**Crystals that contain oxygen: minimum direct gaps**

Using the unnamed code with HSE06, the minimum direct gaps were calculated for 12 crystals that contain oxygen, and the results are collected in the table below. The crystal structures used here had been relaxed beforehand with a different method, PBE. Unlike the other columns, the mean atomic mass was not calculated in the runs but simply worked out from the formula.

| crystal | mean atomic mass (u) | minimum direct gap (eV) |
|---|---|---|
| LaYAl2O6 (R32) | 38 | 6.257 |
| CsLiTa2O6 (Fm-3m) | 60 | 3.445 |
| LiZr2BiO6 (P4/mmm) | 49 | 3.727 |
| NaLiO (I4/mmm) | 15 | 1.458 |
| HfSiO4 (C2/m) | 45 | 5.931 |
| Sr2HfTiO6 (P4/mmm) | 50 | 3.605 |
| Ba2VSbO6 (Amm2) | 54 | 4.136 |
| Cd2SnO4 (spinel) | 58 | 1.622 |
| YHO (Fddd) | 35 | 3.712 |
| SiO2 (P6_222) | 20 | 7.522 |
| CuScO2 (P6_3/mmc) | 35 | 3.842 |
| Na3BiO4 (I-42m) | 43 | 3.028 |

Of the crystals in the table, SiO2 has the largest minimum direct gap, at 7.522 eV, and NaLiO has the smallest minimum direct gap, at 1.458 eV. Comparing the mean atomic mass with the minimum direct gap does not show a clear pattern in this table.